## Values of volume per atom and density of states near the Fermi level calculated for crystals of space group I4/mmm

Calculations with r2SCAN+SOC, carried out in the unnamed code, provided the volume per atom and density of states near the Fermi level of the 13 crystals of space group I4/mmm given in the table. The column for the mean atomic mass contains no calculated results, since this quantity is determined by the formula.

| crystal | mean atomic mass (u) | volume per atom (Å³) | DOS within 0.2 eV of the Fermi level (states/eV per atom) |
|---|---|---|---|
| W3Si4 | 94.84 | 13.7 | 0.2 |
| WGe2 | 109.70 | 15.1 | 0.2 |
| AlCd2Cu5 | 71.19 | 13.9 | 0.2 |
| HfTa2C3 | 96.07 | 11.5 | 0.3 |
| ZrHf3N4 | 85.34 | 11.7 | 0.3 |
| LaC2 | 54.31 | 17.1 | 0.3 |
| Hf2WC3 | 96.14 | 11.6 | 0.3 |
| Ba2IrO4 | 75.84 | 15.4 | 0.4 |
| VW2 | 139.54 | 14.9 | 0.5 |
| W3As4 | 121.60 | 16.2 | 0.5 |
| LaMg2Zn2 | 63.66 | 23.0 | 0.8 |
| Ta8W | 181.27 | 17.8 | 1.2 |
| TaNb6 | 105.48 | 18.0 | 1.5 |

With 23.0 Å³, LaMg2Zn2 has the largest volume per atom of all crystals in the table, whereas the volume per atom of HfTa2C3 is smallest, at 11.5 Å³. The densities of states near the Fermi level and volumes per atom in the table are broadly correlated: crystals with a higher density of states near the Fermi level mostly show a larger volume per atom. One deviation from the trend is found when VW2 is compared with LaC2: with a higher density of states near the Fermi level (0.5 states/eV per atom against 0.3 states/eV per atom), VW2 nevertheless has a volume per atom that is smaller (14.9 Å³ against 17.1 Å³). Among the crystals in the table, 3 contain hafnium. Their mean volume per atom is 11.6 Å³, while that of the others is 16.5 Å³.